### Computed Young's modulus, volume per atom, bulk modulus and density for crystals that contain yttrium

For 9 crystals that contain yttrium, we calculated Young's modulus, volume per atom, bulk modulus and density with PET-MAD-S 1.6+D3(BJ) in UPET. The results are in the table.

| crystal | structure | Young's modulus (GPa) | volume per atom (Å³) | bulk modulus (GPa) | density (g/cm³) |
|---|---|---|---|---|---|
| KYS2 | R-3m | 80.1 | 25.4 | 48.29 | 3.14 |
| Y4AlGa3N8 | Pm | 90.8 | 14.7 | 118.11 | 4.97 |
| LuYV2O8 | I-4m2 | 139.4 | 12.9 | 136.42 | 5.28 |
| YAlGa2N4 | Pm | 170.7 | 12.5 | 161.33 | 5.15 |
| Y2Sc2InN5 | C2/m | 289.4 | 12.8 | 167.33 | 5.86 |
| Y6AlGaN8 | C2/m | 226.2 | 13.0 | 170.47 | 5.92 |
| YSc2N3 | Immm | 345.7 | 12.3 | 177.24 | 4.96 |
| YAlN2 | P4/mmm | 342.2 | 11.9 | 181.45 | 5.01 |
| YSc2Al3N6 | P2/m | 343.2 | 10.8 | 181.55 | 4.41 |

Crystals with a higher Young's modulus mostly have a higher bulk modulus as well. Compare Y2Sc2InN5 and Y6AlGaN8. Y2Sc2InN5 has a higher Young's modulus (289.4 GPa, against 226.2 GPa for Y6AlGaN8), but a lower bulk modulus (167.33 GPa, against 170.47 GPa).

The 3 crystals that contain scandium have a mean bulk modulus of 175.37 GPa. For the others, the mean is 136.01 GPa. The highest bulk modulus is found for YSc2Al3N6 (181.55 GPa), the lowest bulk modulus for KYS2 (48.29 GPa).